## Table of calculated density of states near the Fermi level, distance to the site's neighbours and substitution energy for antimony-doped crystals

For 14 antimony-doped crystals, the density of states near the Fermi level, distance to the site's neighbours and substitution energy were calculated with PBEsol using the unnamed code. The results are collected in the following table.

```
crystal,crystal structure,defect,DOS within 0.4 eV of the Fermi level (states/eV per atom),mean distance to neighbours (Å),substitution energy (eV)
TiSi,Pnma,"Sb-doped, cell of 32 atoms",0.482,2.765,4.790
CoNi2Si6,Immm,"Sb-doped, cell of 36 atoms",0.203,2.431,2.094
Co2NiSi6,P-3m1,"Sb-doped, cell of 36 atoms",0.223,2.417,1.847
Si4GeC3,Amm2,"Sb-doped, cell of 32 atoms",0.108,2.407,1.784
Pd2Pt2SiGe,Cm,"Sb-doped, cell of 36 atoms",0.289,2.637,1.676
MoP2,Cmc2_1,"Sb-doped, cell of 36 atoms",0.184,2.396,1.672
WSiGe,I4mm,"Sb-doped, cell of 27 atoms",0.207,2.732,1.570
Si3Ge2SnC2,P3m1,"Sb-doped, cell of 32 atoms",0.188,2.209,1.369
PdSi,Pnma,"Sb-doped, cell of 32 atoms",0.291,2.706,1.106
Ni2Ge,P6_3/mmc,"Sb-doped, cell of 36 atoms",0.579,2.570,0.862
Si2GeSn,P-6m2,"Sb-doped, cell of 32 atoms",0.167,2.619,0.428
Hf2SiC,Pmn2_1,"Sb-doped, cell of 32 atoms",0.467,2.923,0.168
Ir5Sn7,I4mm,"Sb-doped, cell of 36 atoms",0.376,2.992,0.081
IrSn2,fluorite,"Sb-doped, cell of 24 atoms",0.428,2.732,0.053
```

There is a general tendency for the density of states near the Fermi level to be higher in crystals with a larger distance to the site's neighbours. The tendency does not hold for Sb-doped WSiGe and Sb-doped Ni2Ge: with 2.732 Å the distance to the site's neighbours of Sb-doped WSiGe is larger than the 2.570 Å of Sb-doped Ni2Ge, while the density of states near the Fermi level of Sb-doped WSiGe, 0.207 states/eV per atom, is lower than that of Sb-doped Ni2Ge, 0.579 states/eV per atom. The largest distance to the site's neighbours in the table belongs to Sb-doped Ir5Sn7 (2.992 Å), the smallest to Sb-doped Si3Ge2SnC2 (2.209 Å).

Defect energies are stated for neutral defects, with atoms exchanged with the pure elements.